Computed mean nearest-neighbour distance, surface energy and band gap for films that contain phosphorus

Calculations with PBE in VASP 6.6.1 have now been completed for 10 films that contain phosphorus, and the table presents the resulting mean nearest-neighbour distance, surface energy and band gap.

| crystal | crystal structure | film | mean nearest-neighbour distance (Å) | surface energy (J/m²) | band gap (eV) |
|---|---|---|---|---|---|
| Ga2PN(11-20) | P3m1 | 3.6 Å | 1.96 | 0.2 | 2.278 |
| GaAlP2(11-20) | R3m | 3.9 Å | 2.30 | 0.6 | 2.076 |
| AlGaInP3(11-20) | P3m1 | 4.0 Å | 2.35 | 0.5 | 2.029 |
| AlInP2(11-20) | R3m | 4.1 Å | 2.37 | 0.5 | 2.085 |
| Al5As2P3(11-20) | R3m | 5.9 Å | 2.38 | 0.9 | 0.375 |
| ScCuP2(100) | P4/nmm | 7.2 Å | 2.38 | 1.3 | 0.000 |
| Al4SbAsP2(11-20) | R3m | 8.1 Å | 2.42 | 0.6 | 0.928 |
| WP(100) | Pnma | 5.8 Å | 2.44 | 2.2 | 0.000 |
| KMnP(100) | P4/nmm | 7.6 Å | 2.59 | 0.6 | 0.000 |
| In3SbP2(11-20) | P3m1 | 8.7 Å | 2.61 | 0.4 | 0.928 |

In general, the larger the band gap, the lower the surface energy, with some exceptions. One departure from the trend concerns GaAlP2(11-20) and In3SbP2(11-20). With a band gap of 2.076 eV, GaAlP2(11-20) lies above In3SbP2(11-20) at 0.928 eV, but its surface energy, 0.6 J/m², is higher than that of In3SbP2(11-20), 0.4 J/m². Among all entries, the surface energy is highest for WP(100), with 2.2 J/m², and lowest for Ga2PN(11-20), with 0.2 J/m².